Values of maximum zone-centre phonon frequency without LO shift and mean nearest-neighbour distance are given for 14 crystals of two elements. They were obtained from LDA calculations run in VASP 6.6.1.

```
crystal  structure  max. phonon at Γ, no LO shift (cm⁻¹)  mean nearest-neighbour distance (Å)
SiC           R-3m                                 921.8                               1.7414
GeC           R-3m                                 970.7                               1.7665
MgF2          Pa-3                                 483.2                               1.9858
LuH2      fluorite                                1231.2                               2.1305
SiS2         I-42d                                 545.3                               2.1320
Si3Sn         P3m1                                 461.5                               2.4049
MnNi2    CdI2 type                                 297.0                               2.4049
MgS       wurtzite                                 349.3                               2.4227
IrMo2     fluorite                                 199.2                               2.5721
TaRu     CsCl type                                 143.6                               2.7047
HfCu     CsCl type                                 150.5                               2.7359
GdAg     CsCl type                                 113.5                               3.0878
LaTe     rock salt                                 160.7                               3.1756
SrTe     rock salt                                 125.3                               3.2698
```

The table shows a broad inverse relation between maximum zone-centre phonon frequency without LO shift and mean nearest-neighbour distance: a higher maximum zone-centre phonon frequency without LO shift usually accompanies a smaller mean nearest-neighbour distance. An exception is LuH2: its maximum zone-centre phonon frequency without LO shift is higher than that of SiC (1231.2 cm⁻¹ against 921.8 cm⁻¹), yet its mean nearest-neighbour distance is larger (2.1305 Å against 1.7414 Å). A further exception is LaTe. Its maximum zone-centre phonon frequency without LO shift of 160.7 cm⁻¹ is higher than the 143.6 cm⁻¹ of TaRu, yet its mean nearest-neighbour distance of 3.1756 Å is larger than the 2.7047 Å of TaRu.